Results for crystals of the NiAs type: mean nearest-neighbour distance and lattice parameter c

Listed are 11 crystals of the NiAs type with their mean nearest-neighbour distance and lattice parameter c, as calculated in SIESTA with vdW-DF-C09.

| crystal | mean nearest-neighbour distance (Å) | c (Å) |
|---|---|---|
| SiC | 2.047 | 4.7871 |
| TiN | 2.114 | 5.1001 |
| NiTe | 2.625 | 5.2071 |
| CoSe | 2.453 | 5.2196 |
| HfN | 2.260 | 5.4195 |
| MoN | 2.165 | 5.4797 |
| MnTe | 2.805 | 5.6906 |
| PdBi | 2.849 | 5.6923 |
| MgS | 2.611 | 6.1797 |
| MgSe | 2.747 | 6.4422 |
| CaTe | 3.157 | 7.5479 |

A tendency showed between lattice parameter c and mean nearest-neighbour distance: the two mostly rose together. The comparison of MoN with NiTe ran the other way. With 5.4797 Å against 5.2071 Å, MoN had the larger lattice parameter c, yet its mean nearest-neighbour distance of 2.165 Å was smaller than the 2.625 Å of NiTe. In mean nearest-neighbour distance, the table spanned 2.047 Å (SiC) to 3.157 Å (CaTe).